**Crystals of space group P4/mmm: density and volume per atom**

The table below lists the density and volume per atom of 10 crystals of space group P4/mmm. All values were calculated with vdW-DF in SIESTA.

| crystal | density (g/cm³) | volume per atom (Å³) |
|---|---|---|
| Mg4SiGe | 2.434 | 22.50 |
| LiMg | 1.252 | 20.72 |
| TaAl | 9.998 | 17.27 |
| TiNbAl2Ru4 | 8.296 | 14.99 |
| Ba2ZrTiO6 | 5.811 | 14.57 |
| NbAl3Ni2 | 5.692 | 14.16 |
| Ca2ScNbO6 | 3.882 | 13.43 |
| LiMgH2 | 1.113 | 12.41 |
| ZrHfN2 | 10.025 | 12.33 |
| Mn2Cr2C | 6.880 | 10.90 |

The volume per atom and the density do not appear to be related in any clear way for these crystals. Density is the mean atomic mass divided by the volume per atom. With the mass in u and the volume in Å³, multiplying the quotient by 1.6605 gives the density in g/cm³. With volumes per atom of 12.41 Å³ and 12.33 Å³, LiMgH2 and ZrHfN2 are hardly different in this respect. Their densities, 1.113 g/cm³ and 10.025 g/cm³, are clearly apart.